Using VASP 6.6.1 and PBEsol, we calculated the volume per atom and formation energy for 17 crystals of space group Cmmm, and the table shows the results.

```
crystal      volume per atom (Å³)  formation energy (eV/atom)
HfTiC2                       11.6                      -0.073
GdCoNi4                      13.2                      -0.252
TiMnGa2                      14.0                      -0.319
HfTiCu2Ge2                   14.9                      -0.528
ZrHfCo4Ge4                   14.1                      -0.531
UReB4                        10.0                      -0.553
Zr2InNiAu                    18.4                      -0.574
Rb2Pt3Se2S2                  25.8                      -0.691
MgCd3S4                      19.2                      -0.760
In4TeSeO4                    16.7                      -0.973
Ti2SnO                       15.3                      -1.298
ZrHf3S8                      19.3                      -1.310
VPbO4                        12.0                      -1.628
RbKAl2Cl8                    25.9                      -1.664
Al4TeSeO4                    12.9                      -1.845
NbCoO4                       10.0                      -1.995
WMo2O9                       15.0                      -2.032
```

In this table, volume per atom and formation energy show no clear connection. HfTiCu2Ge2 and WMo2O9 have nearly the same volume per atom, 14.9 Å³ and 15.0 Å³, but clearly different formation energies: -0.528 eV/atom against -2.032 eV/atom.